### Crystals of space group Cm: formation energy and band gap

The table that follows gathers 9 crystals of space group Cm together with their formation energy and band gap. The values are not measured but calculated, with PBE as implemented in ABINIT 10.8.3. I have included the mean atomic mass for reference. It is taken from the formula, not computed.

| crystal | mean atomic mass (u) | formation energy (eV/atom) | band gap (eV) |
|---|---|---|---|
| In5BN6 | 56 | 0.1421 | 0.0 |
| OsWP4 | 83 | −0.2423 | 0.0 |
| ZrTa2W3C6 | 90 | −0.2928 | 0.0 |
| GaIn2AsP2 | 73 | −0.2712 | 0.2 |
| Sc2SiGeO7 | 28 | −2.8169 | 4.4 |
| Ge4SN4O | 39 | −0.3156 | 2.2 |
| Ti3Mo3C5 | 45 | −0.5853 | 0.0 |
| ScAl4GaN6 | 26 | −1.2499 | 3.4 |
| ZnCd3Te4 | 114 | −0.4477 | 0.7 |

There is a tendency, though not a strict one, for the formation energy to decrease as the band gap increases. Consider GaIn2AsP2 and Ti3Mo3C5. The band gap is 0.2 eV for GaIn2AsP2 and 0.0 eV for Ti3Mo3C5, so GaIn2AsP2 has the larger band gap. Its formation energy, however, is higher: −0.2712 eV/atom, as against −0.5853 eV/atom.